A look at minimum direct gap and electron affinity in films with (110) faces

Collected below are 6 films with (110) faces and their minimum direct gap and electron affinity, each value the result of an optB88-vdW calculation in SIESTA. These values rest on structures that had already been relaxed with a different method, r2SCAN.

| crystal | crystal structure | film | minimum direct gap (eV) | electron affinity (eV) |
|---|---|---|---|---|
| Rb2SiF6(110) | Fm-3m | 12.2 Å | 6.929 | 1.188 |
| Ba2MgSO6(110) | Fm-3m | 5.5 Å | 1.477 | 2.965 |
| SiGe(110) | zinc blende | 9.8 Å, H-capped | 1.222 | 3.424 |
| ZnSnSb2(110) | I-42d | 4.4 Å | 0.816 | 4.290 |
| InSb(110) | zinc blende | 9.2 Å | 0.773 | 3.839 |
| Al4CO4(110) | Cmc2_1 | 9.6 Å | 0.209 | 4.153 |

ZnSnSb2(110) tops the list for electron affinity with 4.290 eV, while Rb2SiF6(110) comes last with 1.188 eV. Where the electron affinity is larger, the minimum direct gap is mostly smaller. ZnSnSb2(110) and InSb(110) go against this tendency. ZnSnSb2(110) has the larger electron affinity (4.290 eV against 3.839 eV), yet its minimum direct gap is larger than that of InSb(110): 0.816 eV compared with 0.773 eV.